The table lists the density, volume per atom and maximum zone-centre phonon frequency without LO shift of 11 crystals of space group Pmm2, which we calculate with PET-OMat-S in UPET. The formula fixes the mean atomic mass, so this column is not a calculated result.

\begin{tabular}{lrrrr}
\hline
crystal & density (g/cm³) & volume per atom (Å³) & max. phonon at Γ, no LO shift (cm⁻¹) & mean atomic mass (u) \\
\hline
Ta3NbC4 & 12.191 & 11.6 & 662.6 & 85.5 \\
Fe2Ni4PtIr & 12.451 & 12.2 & 255.9 & 91.7 \\
PdIrSi2 & 10.454 & 14.1 & 385.6 & 88.7 \\
NiAg3 & 9.912 & 16.0 & 191.3 & 95.6 \\
In2Ni6BiSb & 9.321 & 16.3 & 282.2 & 91.3 \\
ZrTiNb2Si4 & 5.556 & 16.3 & 385.8 & 54.7 \\
Cu3BiP & 7.750 & 18.5 & 362.6 & 86.1 \\
CuAgSnBi & 8.986 & 23.1 & 195.6 & 124.8 \\
Si5Sn3 & 4.016 & 25.7 & 425.8 & 62.1 \\
MgZnTeSe & 4.310 & 28.5 & 271.5 & 74.1 \\
CaCdSeS & 3.563 & 30.7 & 270.5 & 65.9 \\
\hline
\end{tabular}

The table shows a tendency for the volume per atom to decrease as the density increases. A comparison of CuAgSnBi and ZrTiNb2Si4 runs against this tendency. CuAgSnBi has the higher density of the two (8.986 g/cm³ against 5.556 g/cm³), while its volume per atom (23.1 Å³) is larger than that of ZrTiNb2Si4 (16.3 Å³).

Here the larger volume per atom of CuAgSnBi does not make it less dense than ZrTiNb2Si4. Its atoms weigh 124.8 u on average against 54.7 u, and with density defined as mean atomic mass over volume per atom, this explains why CuAgSnBi is denser. CaCdSeS has the largest volume per atom in the table (30.7 Å³), and Ta3NbC4 has the smallest volume per atom (11.6 Å³). Averaging over the 3 crystals that contain nickel, we obtain a volume per atom of 14.8 Å³. The remaining crystals average 21.1 Å³.